**Crystals of space group P3m1: densities of states near the Fermi level**

Below are the densities of states near the Fermi level for 16 crystals of space group P3m1, calculated with WC as implemented in FLEUR MaX-R8.1. The geometries used here come from an earlier relaxation with PBE. The mean atomic mass does not depend on the calculations at all, as it is fixed by the formula.

```
crystal     mean atomic mass (u)  DOS within 0.2 eV of the Fermi level (states/eV per atom)
ZrHfCN                     73.93                                                      0.322
InCoAu2Sb                 137.89                                                      1.075
LiGaTeS                    59.08                                                      0.250
AlCoNi                     48.20                                                      1.071
NbAlN2                     36.98                                                      0.440
GaSbP2                     63.36                                                      0.351
HfMoN2                     75.61                                                      0.485
AlGa3Sb3As                 84.54                                                      0.042
AlCoCu                     49.82                                                      0.877
HfNbN2                     74.85                                                      0.696
FeCoPd                     73.73                                                      1.184
CuAuSnBi                  147.05                                                      0.452
TaNbN2                     75.47                                                      0.253
NbCrCN                     42.73                                                      0.233
In3NiCu                    93.34                                                      0.268
CoCuSnBi                  112.54                                                      0.685
```

Looking at the density of states near the Fermi level, the extremes are FeCoPd at 1.184 states/eV per atom and AlGa3Sb3As at 0.042 states/eV per atom. Comparing the density of states near the Fermi level with the mean atomic mass row by row, no consistent pattern shows up.

InCoAu2Sb and AlCoNi are close in density of states near the Fermi level (1.075 states/eV per atom compared with 1.071 states/eV per atom) while their mean atomic mass values, 137.89 u and 48.20 u, are well apart. Splitting the table, the 5 crystals that contain cobalt come to a mean density of states near the Fermi level of 0.978 states/eV per atom, and the others to 0.345 states/eV per atom.